**Results for crystals of space group Cm: mean nearest-neighbour distance and density**

We start with 16 crystals of space group Cm. Their mean nearest-neighbour distance and density were calculated with PET-OMAD-S+D3(BJ) in UPET, and the table shows the results. The mean atomic mass, by contrast, is not a result of the calculations. It can be found from the formula.

```
crystal    mean nearest-neighbour distance (Å)  density (g/cm³)  mean atomic mass (u)
YBi2SbS6                                2.6503             5.78                  82.1
In8Se5S3                                2.5603             5.55                  88.1
In6SbAsP4                               2.5467             5.30                  84.1
GaInSbP                                 2.4578             5.42                  84.3
W3MoSe2S6                               2.4054             8.11                  83.1
W3SeS5                                  2.4003             8.64                  87.9
Al4SbAsP2                               2.3954             3.40                  45.8
W2MoS6                                  2.3845             7.40                  72.9
Al2AsP                                  2.3700             3.15                  40.0
Y4ScInN6                                2.3177             6.29                  50.0
Si3Ge3SnC                               2.1203             4.79                  54.1
Al4B3P7                                 2.0864             2.69                  25.5
MgZnO2                                  1.9554             4.35                  30.4
AlGaO3                                  1.8208             4.88                  28.9
Al3In2BN6                               1.8137             5.16                  33.8
SiGeN2O                                 1.7076             3.83                  28.9
```

- A higher mean atomic mass and a larger mean nearest-neighbour distance tend to go together in these crystals, even if not every crystal fits the pattern.
- Look at W3SeS5 and YBi2SbS6 to see that the rule is not strict: W3SeS5 has a higher mean atomic mass (87.9 u against 82.1 u), but a smaller mean nearest-neighbour distance (2.4003 Å against 2.6503 Å).
- The mean nearest-neighbour distance is largest for YBi2SbS6 (2.6503 Å) and smallest for SiGeN2O (1.7076 Å).